The table lists the ionisation energy, electron affinity and band gap of 15 films with (11-20) faces. The values were calculated with HSE06@PBE in GPAW 26.7.0. The calculations used structures relaxed beforehand with PBE.

| crystal | crystal structure | film | ionisation energy (eV) | electron affinity (eV) | band gap (eV) |
|---|---|---|---|---|---|
| LiNbO2(11-20) | P6_3/mmc | 7.3 Å | 3.2 | 2.3 | 0.887 |
| CaGaGeH(11-20) | P3m1 | 6.2 Å | 4.3 | 3.4 | 0.834 |
| SrMg2Bi2(11-20) | P-3m1 | 4.8 Å | 4.7 | 3.0 | 1.753 |
| GeSnTeS(11-20) | R3m | 6.3 Å | 5.0 | 4.0 | 1.011 |
| AlBN2(11-20) | R3m | 4.3 Å | 5.7 | 3.3 | 2.433 |
| GaAs(11-20) | wurtzite | 4.1 Å | 5.9 | 3.4 | 2.445 |
| Ga3AsP2(11-20) | P3m1 | 3.9 Å | 5.9 | 3.4 | 2.518 |
| ZnSiN2(11-20) | R3m | 9.2 Å | 6.4 | 3.9 | 2.462 |
| Cd2SeS(11-20) | P3m1 | 8.6 Å | 6.6 | 4.1 | 2.455 |
| CdS(11-20) | wurtzite | 12.6 Å | 6.7 | 4.3 | 2.465 |
| MgZnSe2(11-20) | R3m | 4.1 Å | 6.8 | 3.2 | 3.647 |
| CaHfO2F2(11-20) | R3m | 3.7 Å | 7.1 | 1.4 | 5.719 |
| ZnCdO2(11-20) | P3m1 | 5.2 Å | 7.1 | 4.6 | 2.469 |
| AlGaO3(11-20) | R3c | 9.9 Å | 8.4 | 4.6 | 3.787 |
| BaSrF4(11-20) | R-3m | 4.3 Å | 8.7 | 1.0 | 7.723 |

Most crystals with a larger band gap also show a higher ionisation energy. Compare Ga3AsP2(11-20) and Cd2SeS(11-20). The band gap is 2.518 eV for Ga3AsP2(11-20) and 2.455 eV for Cd2SeS(11-20). The ionisation energy is 5.9 eV for Ga3AsP2(11-20) and 6.6 eV for Cd2SeS(11-20). So Ga3AsP2(11-20) has the larger band gap but the lower ionisation energy. Among these crystals, the ionisation energy is highest for BaSrF4(11-20) and lowest for LiNbO2(11-20). The values are 8.7 eV and 3.2 eV.